# Maximum gap near the Fermi level and maximum shift of a host atom for a set of point defects in crystals that contain germanium: calculated values

Calculations with PBE+D3(BJ) in CP2K were carried out for 8 point defects in crystals that contain germanium. The table gives the resulting maximum gap near the Fermi level and maximum shift of a host atom.

<table>
<tr><th>crystal</th><th>crystal structure</th><th>defect</th><th>max. gap near the Fermi level (eV)</th><th>max. shift of a host atom (Å)</th></tr>
<tr><td>SiGeO4</td><td>I4_1md</td><td>Si-on-Ge antisite, cell of 48 atoms</td><td>2.697</td><td>0.09</td></tr>
<tr><td>GeSnO4</td><td>Cmmm</td><td>Sn-on-Ge antisite, cell of 24 atoms</td><td>0.816</td><td>0.13</td></tr>
<tr><td>GePbS3</td><td>–</td><td>Pb vacancy, sheet, cell of 19 atoms</td><td>1.386</td><td>0.97</td></tr>
<tr><td>Si2GeSnO8</td><td>Cmmm</td><td>O vacancy (next to 1 Ge and 2 Si), cell of 23 atoms</td><td>2.695</td><td>0.76</td></tr>
<tr><td>GeSb2Te2S2</td><td>–</td><td>Te-on-S antisite (3-fold site), sheet, cell of 28 atoms</td><td>0.277</td><td>0.36</td></tr>
<tr><td>Ge2SiN4</td><td>I-42d</td><td>Li interstitial, cell of 29 atoms</td><td>2.005</td><td>0.23</td></tr>
<tr><td>SiGe3O8</td><td>C2</td><td>Ge interstitial, cell of 25 atoms</td><td>2.436</td><td>1.67</td></tr>
<tr><td>SiGe5N8</td><td>F-43m</td><td>O interstitial, cell of 29 atoms</td><td>1.044</td><td>0.46</td></tr>
</table>

Of the crystals in the table, the Si-on-Ge antisite in SiGeO4 has the largest maximum gap near the Fermi level at 2.697 eV, and the Te-on-S antisite in GeSb2Te2S2 the smallest at 0.277 eV. In this table, the maximum gap near the Fermi level shows no clear dependence on the maximum shift of a host atom.